### Mean nearest-neighbour distances across crystals of space group P3m1

Here we have 8 crystals of space group P3m1, and the table gives their mean nearest-neighbour distances as we calculate them with rVV10 in the unnamed plane-wave code. One column is not a calculated result: the mean atomic mass, which we read off the formula.

| crystal | mean nearest-neighbour distance (Å) | mean atomic mass (u) |
|---|---|---|
| WMo3Te7Se | 2.7353 | 120.32 |
| AlB2As3 | 2.2138 | 45.56 |
| AlSiPbH | 2.1175 | 65.82 |
| MoTeS | 2.5825 | 85.20 |
| GeSn6C5 | 2.2623 | 70.41 |
| Si3Ge2PbC2 | 2.1844 | 57.59 |
| AlB2P3 | 2.0928 | 23.59 |
| AlB2Sb3 | 2.4212 | 68.98 |

Of all these crystals, AlB2P3 shows the smallest mean nearest-neighbour distance at 2.0928 Å, while WMo3Te7Se reaches 2.7353 Å, the largest mean nearest-neighbour distance here. If we compare any two crystals, the one with the higher mean atomic mass most often has the larger mean nearest-neighbour distance as well.

Compare AlSiPbH with AlB2As3. With 65.82 u against 45.56 u, AlSiPbH has the higher mean atomic mass, yet its mean nearest-neighbour distance of 2.1175 Å comes out smaller than the 2.2138 Å we find for AlB2As3. The mean nearest-neighbour distance increases all the way along this series, where only one element moves down its group: AlB2P3 2.0928 Å, AlB2As3 2.2138 Å, AlB2Sb3 2.4212 Å.

Keep in mind that calculations like these cannot show whether every one of these crystals can be made. Some exist only on paper.